For 11 crystals of three elements, elastic constant C44, mean nearest-neighbour distance and elastic constant C12 were calculated with PET-MAD-S 1.6 in UPET and are tabulated below. The mean atomic mass is not a calculated result but follows from the formula.

```
crystal          structure  C44 (GPa)  mean nearest-neighbour distance (Å)  mean atomic mass (u)  C12 (GPa)
TiSi5N8                I-4      157.9                                 1.75                    21     225.50
Si5CN8                 I-4      234.9                                 1.64                    19     221.35
AlCu2Au              F-43m       78.7                                 2.61                    88     135.25
SnPbO3    cubic perovskite       81.3                                 2.21                    75      99.03
TiNb2Si2            P4/mbm      113.0                                 2.52                    58      86.45
CaSnO3    cubic perovskite       78.0                                 2.18                    41      78.66
ScAuSn        half-Heusler       55.7                                 2.80                   120      72.77
YAgS2                 R-3m        8.3                                 2.77                    65      67.96
LiYF4                 R-3m       31.6                                 2.22                    29      59.08
Hg5Te4Se               I-4       18.9                                 2.77                   159      31.27
Rb5CuSe3             P-62m        3.9                                 2.98                    81      16.41
```

Values of elastic constant C44 run from 3.9 GPa (Rb5CuSe3) up to 234.9 GPa (Si5CN8). A higher elastic constant C12 mostly goes with a higher elastic constant C44. One case against the tendency is AlCu2Au versus TiNb2Si2: elastic constant C12 135.25 GPa against 86.45 GPa, but elastic constant C44 78.7 GPa against 113.0 GPa, so the elastic constant C44 of AlCu2Au is lower. For the 3 entries that contain silicon, the mean elastic constant C44 comes to 168.6 GPa, compared with 44.5 GPa for the rest.